Calculated formation energy, c-axis product of resistivity and mean free path and density of states near the Fermi level for crystals of space group I4/mmm

Here are 7 crystals of space group I4/mmm with their formation energy, c-axis product of resistivity and mean free path and density of states near the Fermi level, calculated with r2SCAN using VASP 6.6.1. Only the mean atomic mass is not a result of the calculations, since it follows from the formula.

| crystal | formation energy (eV/atom) | mean atomic mass (u) | c-axis product of resistivity and mean free path (×10⁻¹⁶ Ω m²) | DOS within 0.2 eV of the Fermi level (states/eV per atom) |
|---|---|---|---|---|
| CsS2 | -0.69 | 66 | 10.85 | 1.474 |
| Hf2Mo | -0.01 | 151 | 10.26 | 1.252 |
| Cu2Ir | 0.13 | 106 | 18.47 | 0.826 |
| CsN2 | -0.25 | 54 | 12.26 | 0.652 |
| Al3W2 | 0.07 | 90 | 17.88 | 0.430 |
| LaO2 | -2.67 | 57 | 4.10 | 0.398 |
| LiCd2P2 | -0.04 | 59 | 7.35 | 0.375 |

There is a tendency for a larger c-axis product of resistivity and mean free path to come with a higher formation energy. Against this, CsS2 has a larger c-axis product of resistivity and mean free path than LiCd2P2 (10.85 ×10⁻¹⁶ Ω m² against 7.35 ×10⁻¹⁶ Ω m²), while its formation energy is lower: -0.69 eV/atom against -0.04 eV/atom. Looking at c-axis product of resistivity and mean free path, Cu2Ir comes out highest at 18.47 ×10⁻¹⁶ Ω m² and LaO2 lowest at 4.10 ×10⁻¹⁶ Ω m².